### Status of the maximum atomic spin moment and density of states near the Fermi level calculations for point defects in crystals that contain vanadium

I have now computed maximum atomic spin moment and density of states near the Fermi level for 9 point defects in crystals that contain vanadium with PBE+D3(BJ), running GPAW 26.7.0, and the results are collected in the following table.

| crystal | crystal structure | defect | max. spin moment of an atom (μB) | DOS within 0.4 eV of the Fermi level (states/eV per atom) |
|---|---|---|---|---|
| VMoSe2S2 | P3m1 | As-doped, cell of 24 atoms | 0.730 | 0.42 |
| Nb3VTe4Se4 | P3m1 | 8.33% I | 0.795 | 0.67 |
| VMo3Te2S6 | P3m1 | P-doped, cell of 36 atoms | 0.748 | 0.27 |
| VBiC2 | P3m1 | 25% Zr | 0.161 | 0.40 |
| VSeS | P6_3mc | As-doped, cell of 24 atoms | 0.372 | 0.65 |
| VSbSe4 | P-6m2 | 25% Cl | 0.998 | 0.33 |
| HfVS4 | C2/m | Hf-on-V antisite, cell of 36 atoms | 1.015 | 0.42 |
| VWSeS3 | P3m1 | Te-doped, cell of 24 atoms | 0.699 | 0.30 |
| VMoS4 | P-6m2 | Sc-doped, cell of 24 atoms | 0.000 | 0.36 |

In this table, the maximum atomic spin moment and the density of states near the Fermi level show no clear connection. Nb3VTe4Se4 with 8.33% I comes out with the highest density of states near the Fermi level in the table, 0.67 states/eV per atom, while the lowest density of states near the Fermi level, 0.27 states/eV per atom, belongs to P-doped VMo3Te2S6.